Collected here are the Debye temperature and bulk modulus of 7 crystals of 5 elements. None of the values is taken from experiment, since each was obtained in a MACE-MPA-0 calculation with MACE.

| crystal | structure | elastic Debye temperature (K) | bulk modulus (GPa) |
|---|---|---|---|
| CsScWMoO8 | P3m1 | 245.79 | 22 |
| La3Y3TaNbSe14 | P1 | 191.45 | 38 |
| AlGaInSb2As | C2 | 234.02 | 49 |
| KSrNbSbO6 | F-43m | 474.08 | 98 |
| RbLiTaNbO6 | R3m | 357.46 | 110 |
| BaSrHfTiO6 | I-4 | 519.92 | 160 |
| Ni2Pd2PtRuSi3 | Amm2 | 364.92 | 182 |

The bulk modulus spans a range from 22 GPa for CsScWMoO8 up to 182 GPa for Ni2Pd2PtRuSi3. As a rule, though not without exceptions, the crystals with a higher Debye temperature are also those with a higher bulk modulus. One pair that departs from this trend is CsScWMoO8 and La3Y3TaNbSe14. Although the Debye temperature of CsScWMoO8 is higher (245.79 K compared with 191.45 K), its bulk modulus of 22 GPa is lower than the 38 GPa found for La3Y3TaNbSe14.